**Films that contain aluminium, calculated ionisation energy and electron affinity**

Below are ionisation energy and electron affinity of 9 films that contain aluminium. All values come from r2SCAN+rVV10 calculations in the unnamed code. All structures had been relaxed with PBEsol before these calculations.

```json
[
  {"crystal": "Al2GaSb3(11-20)", "crystal structure": "P3m1", "film": "6.5 Å", "ionisation energy (eV)": 5.006, "electron affinity (eV)": 4.91},
  {"crystal": "AlGa4SbAs4(010)", "crystal structure": "Cm", "film": "6.1 Å", "ionisation energy (eV)": 5.212, "electron affinity (eV)": 4.87},
  {"crystal": "Al3Ga2Sb5(100)", "crystal structure": "C2", "film": "4.9 Å", "ionisation energy (eV)": 4.670, "electron affinity (eV)": 4.65},
  {"crystal": "AlIn4As2P3(11-20)", "crystal structure": "R3m", "film": "6.2 Å", "ionisation energy (eV)": 5.425, "electron affinity (eV)": 4.65},
  {"crystal": "AlIn2Cu3O6(100)", "crystal structure": "C2/m", "film": "5.1 Å", "ionisation energy (eV)": 5.585, "electron affinity (eV)": 4.29},
  {"crystal": "AlInCu2O4(10-10)", "crystal structure": "P-3m1", "film": "13.3 Å", "ionisation energy (eV)": 4.879, "electron affinity (eV)": 4.27},
  {"crystal": "AlGaInSb2P(110)", "crystal structure": "C222_1", "film": "17.2 Å", "ionisation energy (eV)": 4.687, "electron affinity (eV)": 3.73},
  {"crystal": "AlInAsP(11-20)", "crystal structure": "R3m", "film": "4.1 Å", "ionisation energy (eV)": 5.804, "electron affinity (eV)": 3.62},
  {"crystal": "NaLiAl2Se4(010)", "crystal structure": "C222_1", "film": "9.6 Å", "ionisation energy (eV)": 4.786, "electron affinity (eV)": 3.44}
]
```

Of the crystals listed, Al2GaSb3(11-20) has the largest electron affinity (4.91 eV) and NaLiAl2Se4(010) the smallest electron affinity (3.44 eV). The ionisation energy and the electron affinity show no clear relation in this table. Separating the 4 crystals that contain gallium gives a mean electron affinity of 4.54 eV for them and 4.05 eV for the rest.